Calculated with PBEsol in VASP 6.6.1, the mean nearest-neighbour distance and ionisation energy of 8 films with (100) faces are summarized in the following table.

| crystal | crystal structure | film | mean nearest-neighbour distance (Å) | ionisation energy (eV) |
|---|---|---|---|---|
| NbPO5(100) | P4/nmm | 16.1 Å | 1.6056 | 7.66 |
| Pb5TeSe4(100) | C2/m | 18.9 Å | 2.9449 | 4.49 |
| Ba2ZrS4(100) | I4/mmm | 9.9 Å | 2.6492 | 4.60 |
| AlIn2As3(100) | I-4m2 | 8.4 Å | 2.5384 | 5.02 |
| Te8Se(100) | C2 | 3.7 Å | 2.7328 | 5.00 |
| Te8S(100) | C2 | 14.7 Å | 2.7292 | 4.70 |
| ZrO2(100) | Pca2_1 | 5.3 Å | 2.0064 | 7.36 |
| GaIn4P5(100) | Imm2 | 8.2 Å | 2.4515 | 5.26 |

There is a clear tendency for the ionisation energy to be lower in crystals whose mean nearest-neighbour distance is larger. For Te8Se(100) and Ba2ZrS4(100), the trend does not hold: the mean nearest-neighbour distance is 2.7328 Å for Te8Se(100) and 2.6492 Å for Ba2ZrS4(100), whereas the ionisation energy is 5.00 eV and 4.60 eV, respectively, so the ionisation energy of Te8Se(100) is higher. Pb5TeSe4(100) shows the largest mean nearest-neighbour distance in the set, 2.9449 Å, and NbPO5(100) the smallest, 1.6056 Å.